Each row of the table below is one of 14 crystals of three elements. The columns give the volume per atom and net spin moment per atom, which we calculated with PBE+U in VASP.

<table>
<tr><th>crystal</th><th>volume per atom (Å³)</th><th>net moment per atom (μB)</th></tr>
<tr><td>V4AgO10 (Cm)</td><td>13.30</td><td>0.067</td></tr>
<tr><td>Ca6Mn5O15 (R32)</td><td>12.46</td><td>0.038</td></tr>
<tr><td>BaGd2B18 (P4/mmm)</td><td>10.27</td><td>0.000</td></tr>
<tr><td>Gd5AlGa2 (I4/mcm)</td><td>26.41</td><td>4.693</td></tr>
<tr><td>GdCo4C (P6/mmm)</td><td>12.21</td><td>0.692</td></tr>
<tr><td>Cs2NiF5 (C2/m)</td><td>19.41</td><td>0.000</td></tr>
<tr><td>CsCo3F10 (Pma2)</td><td>13.45</td><td>0.000</td></tr>
<tr><td>CoSbO3 (Pnma)</td><td>11.71</td><td>0.000</td></tr>
<tr><td>Mn4Sn4O13 (F-43m)</td><td>11.74</td><td>0.476</td></tr>
<tr><td>Cs2NiF4 (I4/mmm)</td><td>19.28</td><td>0.000</td></tr>
<tr><td>KCrF4 (Fd-3m)</td><td>13.33</td><td>0.500</td></tr>
<tr><td>ZnFe2O3 (Pmmn)</td><td>10.56</td><td>0.000</td></tr>
<tr><td>CrBi2O5 (Cmc2_1)</td><td>15.25</td><td>0.250</td></tr>
<tr><td>Sr4Ni9O17 (C2)</td><td>12.73</td><td>0.467</td></tr>
</table>

We looked for a trend between the net spin moment per atom and the volume per atom and did not find one in this table. We split the table into two groups. The 3 crystals that contain gadolinium had a mean net spin moment per atom of 1.795 μB, and the rest had a mean of 0.163 μB.